The following table collects the defect formation energy and maximum shift of a host atom for 12 point defects in crystals that contain platinum. Every entry comes from a calculation with PBEsol in the unnamed code.

| crystal | crystal structure | defect | defect formation energy (eV) | max. shift of a host atom (Å) |
|---|---|---|---|---|
| Al4NiPt3 | R3 | Al vacancy (next to 6 Al, 2 Ni and 5 Pt), −0.5% biaxial strain in the (0001) plane, cell of 31 atoms | 3.2 | 0.06 |
| MnFeNiPt | P4mm | Pt vacancy, cell of 31 atoms | 2.5 | 0.06 |
| PtBi2 | Pa-3 | Bi vacancy, cell of 23 atoms | 2.2 | 0.40 |
| CuPtAsS2 | Cmc2_1 | S vacancy (next to 2 Cu and 2 Pt), cell of 29 atoms | 2.2 | 0.57 |
| NiPtSi2 | Pmc2_1 | Ni vacancy, cell of 31 atoms | 1.9 | 0.18 |
| Zn3Al2Pt3 | Pm | Pt vacancy (site 2 of 3), cell of 31 atoms | 1.7 | 0.17 |
| Pd4Pt | R-3m | Pd vacancy (next to 9 Pd and 3 Pt), cell of 34 atoms | 1.3 | 0.06 |
| PtSn4 | Ccce | Sn vacancy, cell of 29 atoms | 1.2 | 0.24 |
| Pt | fcc | Pt vacancy, cell of 26 atoms | 0.9 | 0.06 |
| ZrPtSn2Se4S4 | – | Sn-on-Se antisite (next to 1 Pt and 2 Sn), sheet, cell of 36 atoms | 0.9 | 0.62 |
| PdPt3Si3Ge | Pm | Pt-on-Pd antisite, cell of 32 atoms | -0.1 | 0.04 |
| Ni5Pt2IrSi8 | Pm | Pt-on-Ni antisite (site 2 of 5), cell of 32 atoms | -0.3 | 0.17 |

Plotting maximum shift of a host atom against defect formation energy for this table would show a scatter without a clear trend. Of all the crystals listed, the Al vacancy in Al4NiPt3 has the highest defect formation energy, 3.2 eV, while the Pt-on-Ni antisite in Ni5Pt2IrSi8 has the lowest, -0.3 eV. The 3 crystals that contain silicon have a mean defect formation energy of 0.5 eV. For the others, the mean is 1.8 eV.

All defects here are neutral. Their energies refer to atoms exchanged with the pure elements.